# Computed maximum atomic spin moment, density of states near the Fermi level and degree of spin polarisation near the Fermi level for crystals that contain iron

Calculations with RPBE, run in Quantum ESPRESSO, supply the maximum atomic spin moment, density of states near the Fermi level and degree of spin polarisation near the Fermi level of the 9 crystals that contain iron in the table. All calculations start from structures that PBEsol had already relaxed. The formula alone determines the mean atomic mass, so this column is not a calculated result.

```
crystal,structure,max. spin moment of an atom (μB),mean atomic mass (u),DOS within 0.2 eV of the Fermi level (states/eV per atom),degree of spin polarisation (%)
FeCoPt,Imm2,2.791,103.3,1.060,68.3
Fe3MoGe4,R3,1.587,69.3,0.947,32.4
Fe3Pb,Fm-3m,2.689,93.7,0.878,50.4
GaFe3,Fm-3m,2.438,59.3,0.866,44.7
CrFeSi2,P2_1,0.591,41.0,0.818,7.5
Fe2Co3Pt3,P4mm,2.947,109.2,0.766,46.2
ZrFe2,cubic Laves,1.857,67.6,0.744,16.4
Fe2PdPt,Pmmm,2.971,103.3,0.634,47.9
InFeO3,R-3c,2.286,43.7,0.598,51.6
```

Fe2PdPt has the largest maximum atomic spin moment in the table, 2.971 μB, and CrFeSi2 the smallest, 0.591 μB. Crystals with a larger maximum atomic spin moment tend to have a higher mean atomic mass as well. One exception involves GaFe3 and Fe3MoGe4. Although GaFe3 has the larger maximum atomic spin moment, with 2.438 μB against 1.587 μB, its mean atomic mass of 59.3 u is lower than that of Fe3MoGe4, 69.3 u. Of the crystals in the table, 3 contain platinum. Their mean maximum atomic spin moment is 2.903 μB, against 1.908 μB for the remainder.